Here is what I got for 9 crystals that contain aluminium. The table lists their minimum direct gap and mean nearest-neighbour distance, all calculated with PBE in VASP 6.6.1.

```
crystal             minimum direct gap (eV)  mean nearest-neighbour distance (Å)
Cs4NbAlBr12 (R-3m)                      0.3                                2.788
Al2SbP (R3m)                            0.3                                2.468
Al7InAs3P5 (Cm)                         1.6                                2.410
La3AlO6 (P3m1)                          2.6                                2.257
ScAl2GaN4 (R-3m)                        2.2                                2.099
Sc2AlGaIn2N6 (Cm)                       1.7                                2.004
Al2GaIn2N5 (R3m)                        0.7                                1.966
ScAl5Ga2N8 (P-42m)                      3.3                                1.929
AlGa2N3 (Cm)                            2.4                                1.929
```

The minimum direct gap and the mean nearest-neighbour distance run against each other fairly well: a larger minimum direct gap mostly means a smaller mean nearest-neighbour distance, with some exceptions. It doesn't hold for every pair. For La3AlO6 I get a minimum direct gap of 2.6 eV and a mean nearest-neighbour distance of 2.257 Å, for Al2GaIn2N5 a minimum direct gap of 0.7 eV and a mean nearest-neighbour distance of 1.966 Å, so La3AlO6 has the larger minimum direct gap but its mean nearest-neighbour distance is larger.